**Calculated volume per atom and density of crystals that contain gallium**

For 8 crystals that contain gallium, we calculated volume per atom and density with PBEsol, using the unnamed code. The results are given in the following table.

```
crystal      structure  volume per atom (Å³)  density (g/cm³)
Th2GaH4         I4/mcm                 12.86             9.92
Ga2InN3           P3m1                 12.71             6.45
Ga2SbN            P3m1                 17.99             6.35
Al2Ga5InN8       P-42m                 11.60             5.63
Ga7InSe8         P-42m                 22.75             5.63
AlGa2In3Sb6       P3m1                 31.67             5.42
GaInS3        P6_3/mmc                 20.92             4.46
AlGaTeS2            Cc                 25.04             3.83
```

At the upper end of the density column stands Th2GaH4 with 9.92 g/cm³. At the lower end stands AlGaTeS2 with 3.83 g/cm³. When the crystals are compared pairwise, the one with the larger volume per atom mostly has the lower density. Not every pair follows the rule. For Th2GaH4 the volume per atom is 12.86 Å³ and for Al2Ga5InN8 it is 11.60 Å³, yet the density of Th2GaH4 (9.92 g/cm³) is higher than that of Al2Ga5InN8 (5.63 g/cm³). The relation used here is simple. Density is mean atomic mass in u divided by volume per atom in Å³, and the factor 1.6605 converts this to g/cm³. The mean density is 6.56 g/cm³ for the crystals outside the group of 3 that contain aluminium, and 4.96 g/cm³ within that group. Th2GaH4 and Ga2InN3 have nearly the same volume per atom (12.86 Å³ and 12.71 Å³), but their density differs clearly: 9.92 g/cm³ against 6.45 g/cm³.